What follows is a table of 7 crystals of space group I4/mmm that contain oxygen together with their mean nearest-neighbour distance and density, each value calculated with rigid-ion Morse in LAMMPS.

| crystal | mean nearest-neighbour distance (Å) | density (g/cm³) |
|---|---|---|
| SnO2 | 1.9179 | 2.767 |
| Ca2SiO4 | 1.9787 | 3.715 |
| Mg3Zn2O5 | 2.0884 | 5.044 |
| Nd2NiO4 | 2.1309 | 7.216 |
| Zr3TiO8 | 2.1765 | 5.766 |
| Zr4GeO10 | 2.1765 | 6.200 |
| Ba2SrCaSn4O12 | 2.2013 | 6.518 |

Looking at the density column, Nd2NiO4 stands at the top with 7.216 g/cm³, whereas SnO2, at 2.767 g/cm³, has the lowest density of the table. Comparing the columns shows that a higher density mostly accompanies a larger mean nearest-neighbour distance, even if the pattern has exceptions. A counterexample appears with Zr3TiO8 and Nd2NiO4: with 2.1765 Å against 2.1309 Å, Zr3TiO8 has the larger mean nearest-neighbour distance, and still its density is lower, at 5.766 g/cm³ compared with 7.216 g/cm³.